Calculated shear modulus, bulk modulus and minimum optical phonon frequency of crystals of three elements

This table gives shear modulus, bulk modulus and minimum optical phonon frequency for 10 crystals of three elements, all values calculated with PBEsol in the unnamed plane-wave code.

```
crystal          structure  shear modulus (GPa)  bulk modulus (GPa)  min. optical phonon at Γ (cm⁻¹)
AlNi4Ge3             Im-3m                   32                 159                               13
NiAu2Sn             P4/mmm                   24                 149                               24
CaPbH4              Pmn2_1                   18                  40                               24
NbPbO3    cubic perovskite                   34                 196                               32
Ni3Sn2Sb            P6/mmm                   55                 128                               48
Ge2SnN4               Imma                  138                 206                              104
HfTi3Ge2              I4mm                   63                 137                              104
Al3CoRu2              Cmmm                  114                 208                              117
ZrNb3N4               Pmm2                  192                 319                              165
TaNbN2                Pmm2                  243                 350                              209
```

TaNbN2 has the highest minimum optical phonon frequency in the table, at 209 cm⁻¹, and AlNi4Ge3 the lowest, at 13 cm⁻¹. Crystals with a higher shear modulus generally have a higher minimum optical phonon frequency. Although the shear modulus of AlNi4Ge3 is higher than that of CaPbH4 (32 GPa against 18 GPa), its minimum optical phonon frequency is lower (13 cm⁻¹ against 24 cm⁻¹).